## Minimum direct gap, refractive index, Poisson's ratio and effective hole mass of crystals of three elements

For 6 crystals of three elements, the minimum direct gap, refractive index, Poisson's ratio and effective hole mass given below were calculated with PBEsol using the unnamed code.

| crystal | structure | minimum direct gap (eV) | long-wavelength refractive index | Poisson's ratio | hole mass (mₑ) |
|---|---|---|---|---|---|
| In4SeS3 | Pm | 1.34 | 3.368 | 0.2452 | 0.314 |
| Al4GaP5 | R3m | 2.10 | 2.956 | 0.2702 | 0.316 |
| MgZnSe2 | Pmc2_1 | 1.81 | 2.423 | 0.3441 | 0.378 |
| Hf2GeN4 | I-42d | 1.53 | 2.791 | 0.2984 | 0.713 |
| Ba4PbO5 | I4/m | 2.53 | 2.300 | 0.2988 | 0.779 |
| Ge3Se4O2 | P1 | 1.50 | 2.852 | 0.2365 | 1.043 |

The refractive index broadly runs against the Poisson's ratio: crystals whose Poisson's ratio is higher mostly have a lower refractive index. In4SeS3 departs from this: its Poisson's ratio is higher than that of Ge3Se4O2 (0.2452 against 0.2365), yet its refractive index is higher (3.368 against 2.852).